## Crystals of space group C2/m that contain carbon, with calculated mean nearest-neighbour distance and density

The table listed the mean nearest-neighbour distance and density of 8 crystals of space group C2/m that contain carbon, calculated with PET-MAD-S 1.6 in UPET 0.3.1. The column of mean atomic masses was obtained from the formulas, not from the calculations.

```
crystal    mean nearest-neighbour distance (Å)  density (g/cm³)  mean atomic mass (u)
TaWC2                                    2.173           15.007                    97
Ta3Al2C5                                 2.150           10.356                    66
ZrTaC2                                   2.257           10.205                    74
TaNb3C4                                  2.230            9.325                    63
ZrHfMo2C4                                2.193            9.249                    64
Nb4CN3                                   2.206            8.139                    53
Li2CO3                                   1.539            2.302                    12
CaC2                                     1.692            2.155                    21
```

A higher mean atomic mass mostly went together with a higher density. The tendency did not hold for ZrTaC2 and Ta3Al2C5. With a higher mean atomic mass (74 u against 66 u), ZrTaC2 nevertheless had the lower density of the two (10.205 g/cm³ against 10.356 g/cm³).

The relation used was that density equals mean atomic mass over volume per atom. For masses in u and volumes in Å³, this ratio was multiplied by 1.6605 to obtain g/cm³. The highest density was calculated for TaWC2, at 15.007 g/cm³, and the lowest density for CaC2, at 2.155 g/cm³.